Survey of elastic constant C11, shear modulus, formation energy and Debye temperature across crystals of space group P-6m2 that contain cobalt

Listed below are 18 crystals of space group P-6m2 that contain cobalt together with their elastic constant C11, shear modulus, formation energy and Debye temperature, each obtained from a PET-OMat-S calculation in UPET 0.3.1.

```json
[
  {"crystal": "ZrCo6Si2Ge4", "C11 (GPa)": 300.0, "shear modulus (GPa)": 101, "formation energy (eV/atom)": -0.43, "elastic Debye temperature (K)": 506.71},
  {"crystal": "Co2GeP", "C11 (GPa)": 211.8, "shear modulus (GPa)": 62, "formation energy (eV/atom)": -0.35, "elastic Debye temperature (K)": 419.86},
  {"crystal": "La2Zn2CoNi7", "C11 (GPa)": 180.2, "shear modulus (GPa)": 53, "formation energy (eV/atom)": -0.29, "elastic Debye temperature (K)": 344.88},
  {"crystal": "Co2SbP", "C11 (GPa)": 209.7, "shear modulus (GPa)": 49, "formation energy (eV/atom)": -0.22, "elastic Debye temperature (K)": 346.91},
  {"crystal": "Co5Ni2SiGe3", "C11 (GPa)": 264.1, "shear modulus (GPa)": 58, "formation energy (eV/atom)": -0.20, "elastic Debye temperature (K)": 386.05},
  {"crystal": "TiCo6W", "C11 (GPa)": 387.6, "shear modulus (GPa)": 115, "formation energy (eV/atom)": -0.19, "elastic Debye temperature (K)": 484.29},
  {"crystal": "NbCo6Mo", "C11 (GPa)": 388.2, "shear modulus (GPa)": 114, "formation energy (eV/atom)": -0.12, "elastic Debye temperature (K)": 502.92},
  {"crystal": "TiIn2CoN4", "C11 (GPa)": 196.6, "shear modulus (GPa)": 32, "formation energy (eV/atom)": -0.11, "elastic Debye temperature (K)": 324.43},
  {"crystal": "Co3Ge2", "C11 (GPa)": 230.5, "shear modulus (GPa)": 58, "formation energy (eV/atom)": -0.10, "elastic Debye temperature (K)": 377.54},
  {"crystal": "Mn2CoCuGeSn", "C11 (GPa)": 187.1, "shear modulus (GPa)": 34, "formation energy (eV/atom)": 0.00, "elastic Debye temperature (K)": 281.69},
  {"crystal": "MnFe4CoPt2", "C11 (GPa)": 309.4, "shear modulus (GPa)": 57, "formation energy (eV/atom)": 0.02, "elastic Debye temperature (K)": 316.67},
  {"crystal": "FeCo2Ni", "C11 (GPa)": 301.5, "shear modulus (GPa)": 80, "formation energy (eV/atom)": 0.03, "elastic Debye temperature (K)": 448.76},
  {"crystal": "Co5Cu3", "C11 (GPa)": 281.8, "shear modulus (GPa)": 73, "formation energy (eV/atom)": 0.04, "elastic Debye temperature (K)": 423.27},
  {"crystal": "Mn2Fe9Co", "C11 (GPa)": 363.4, "shear modulus (GPa)": 128, "formation energy (eV/atom)": 0.05, "elastic Debye temperature (K)": 567.93},
  {"crystal": "FeCo2Pd", "C11 (GPa)": 229.9, "shear modulus (GPa)": 49, "formation energy (eV/atom)": 0.09, "elastic Debye temperature (K)": 331.85},
  {"crystal": "Co3Cu5Ru2", "C11 (GPa)": 286.7, "shear modulus (GPa)": 77, "formation energy (eV/atom)": 0.10, "elastic Debye temperature (K)": 411.71},
  {"crystal": "Co2NiRu", "C11 (GPa)": 347.0, "shear modulus (GPa)": 101, "formation energy (eV/atom)": 0.12, "elastic Debye temperature (K)": 468.04},
  {"crystal": "CoCuAg2", "C11 (GPa)": 175.4, "shear modulus (GPa)": 36, "formation energy (eV/atom)": 0.29, "elastic Debye temperature (K)": 266.65}
]
```

Of the crystals listed, NbCo6Mo has the highest elastic constant C11, at 388.2 GPa, and CoCuAg2 the lowest elastic constant C11, at 175.4 GPa. Taken as a whole, the table suggests that a higher elastic constant C11 usually accompanies a higher shear modulus. Co5Cu3 and MnFe4CoPt2 illustrate an exception: the shear modulus of Co5Cu3 (73 GPa) is higher than that of MnFe4CoPt2 (57 GPa), but the elastic constant C11 of Co5Cu3 (281.8 GPa) is lower than that of MnFe4CoPt2 (309.4 GPa).